The following table gives the formation energy, density and mean nearest-neighbour distance for 9 crystals of space group Cmmm that contain sulfur. These values come from PBE calculations carried out in VASP 6.6.1. No calculation enters the mean atomic mass, which is fixed by the chemical formula.

```
crystal	mean atomic mass (u)	formation energy (eV/atom)	density (g/cm³)	mean nearest-neighbour distance (Å)
MoTe2S9	53.3	0.30	3.1	2.35
ZrTi3S8	40.9	-1.22	3.3	2.39
FeSbS4	51.0	-0.02	4.1	2.36
HfV2MoS8	52.7	-0.81	4.5	2.36
VInS2O2	43.6	-1.12	4.6	2.08
NbInS2O2	50.6	-1.32	5.0	2.17
HfNb3S4O4	54.1	-1.79	5.6	2.20
TaInS2O2	65.3	-1.37	6.4	2.18
PtSO	81.0	-0.17	9.1	2.16
```

The mean nearest-neighbour distance spans from 2.08 Å for VInS2O2 to 2.39 Å for ZrTi3S8. A higher density is, in most cases, accompanied by a smaller mean nearest-neighbour distance. TaInS2O2 departs from this trend. Its density is higher than that of VInS2O2 (6.4 g/cm³ against 4.6 g/cm³), yet its mean nearest-neighbour distance is larger (2.18 Å against 2.08 Å). Along the series VInS2O2 2.08 Å, NbInS2O2 2.17 Å, TaInS2O2 2.18 Å, each step down the group raises the mean nearest-neighbour distance.

Compared with measurement, PBE usually gives slightly larger volumes and hence slightly lower densities.